**Table of calculated density, density of states near the Fermi level, volume per atom and band gap: crystals of space group I-4**

The table reports density, density of states near the Fermi level, volume per atom and band gap for 9 crystals of space group I-4. These values were not measured but calculated, with PBE in GPAW 26.7.0.

| crystal | density (g/cm³) | DOS within 0.2 eV of the Fermi level (states/eV per atom) | volume per atom (Å³) | band gap (eV) |
|---|---|---|---|---|
| GaCuBS4 | 3.60 | 0.509 | 18.0 | 0.0 |
| MgSi2GeP4 | 2.73 | 0.202 | 21.0 | 0.0 |
| Si2GeSnP4 | 3.66 | 0.323 | 21.0 | 0.0 |
| Hf2ZnGeP4 | 5.43 | 0.350 | 23.7 | 0.0 |
| AgGe2BiP4 | 5.04 | 0.146 | 24.1 | 0.0 |
| ZnGeSn2P4 | 4.29 | 0.464 | 24.2 | 0.0 |
| InGe2BiP4 | 5.05 | 0.404 | 24.4 | 0.0 |
| GaCuBTe4 | 5.87 | 0.392 | 26.5 | 0.0 |
| BaNiSnTe4 | 6.12 | 0.415 | 32.0 | 0.0 |

Crystals with a larger volume per atom tend to have a higher density as well. Counter to the trend, ZnGeSn2P4 shows a density of 4.29 g/cm³, which is lower than the 5.43 g/cm³ found for Hf2ZnGeP4, even though ZnGeSn2P4 has the larger volume per atom (24.2 Å³ against 23.7 Å³). Dividing the mean atomic mass by the volume per atom gives the density. If u and Å³ are used, the result is multiplied by 1.6605 to be expressed in g/cm³.